**Crystals of space group P6_3mc: Debye temperature, elastic constant C33 and lattice parameter a**

The table below lists the Debye temperature, elastic constant C33 and lattice parameter a of 10 crystals of space group P6_3mc, all calculated with PET-OMat-S+D3(BJ) in UPET 0.3.1.

| crystal | elastic Debye temperature (K) | C33 (GPa) | a (Å) |
|---|---|---|---|
| Ga2InSb3 | 217 | 96.16 | 4.428 |
| In3As2P | 245 | 110.47 | 4.263 |
| Ga2InAs3 | 272 | 132.45 | 4.110 |
| TaInC2 | 304 | 219.92 | 3.548 |
| NbInC2 | 340 | 212.06 | 3.560 |
| TaGaC2 | 349 | 241.64 | 3.409 |
| Ga2InP3 | 358 | 163.29 | 3.943 |
| VInC2 | 362 | 242.27 | 3.422 |
| NbGaC2 | 414 | 247.10 | 3.411 |
| Al3As2P | 419 | 158.54 | 3.952 |

Crystals with a higher Debye temperature tend to have a higher elastic constant C33 as well, although the trend is not without exceptions. An exception is found in Al3As2P and TaGaC2, where the crystal with the higher Debye temperature, Al3As2P (419 K against 349 K), has the lower elastic constant C33, 158.54 GPa against 241.64 GPa. The 7 crystals that contain indium have a mean Debye temperature of 300 K, compared with 394 K for the rest.